Using VASP 6.6.1 at the mBJ level, we obtain the effective electron mass and effective hole mass for 12 crystals that contain scandium. The table below summarizes them. Before these calculations, we relax the crystal structures with r2SCAN. The column of mean atomic masses follows from the formulas and owes nothing to the calculations.

```
crystal              electron mass (mₑ)  hole mass (mₑ)  mean atomic mass (u)
ScIn3N4 (Pm)                      0.242           0.559                    56
Sc4MnZnSe8 (F-43m)                0.359           0.455                    67
Sc3Ga2N5 (I4/mmm)                 0.398           0.405                    34
YSc2Al3N6 (P2/m)                  0.424           0.410                    29
Sc4AlInN6 (C2/m)                  0.529           0.638                    34
Sc2GeTe2Se2 (I-4m2)               0.543           0.230                    82
Sc3Al2InN6 (Cm)                   0.560           0.788                    32
MgSc2Se4 (spinel)                 0.599           0.557                    61
ScAu2BiO4 (P-3m1)                 0.632           0.640                    89
LaSc3Al4O12 (Im-3m)               0.976           0.807                    29
YScAl2O6 (Imm2)                   1.880           1.450                    28
Sc3InO6 (Cm)                      2.034           2.977                    35
```

Among these crystals, Sc3InO6 has the largest effective electron mass, 2.034 mₑ, and ScIn3N4 the smallest, 0.242 mₑ. A larger effective hole mass tends to go with a larger effective electron mass in this table. One exception concerns ScIn3N4 and Sc2GeTe2Se2: ScIn3N4 has the larger effective hole mass, 0.559 mₑ compared with 0.230 mₑ, but its effective electron mass, 0.242 mₑ, is smaller than the 0.543 mₑ of Sc2GeTe2Se2. The 4 crystals that contain oxygen have a mean effective electron mass of 1.380 mₑ, the others one of 0.457 mₑ.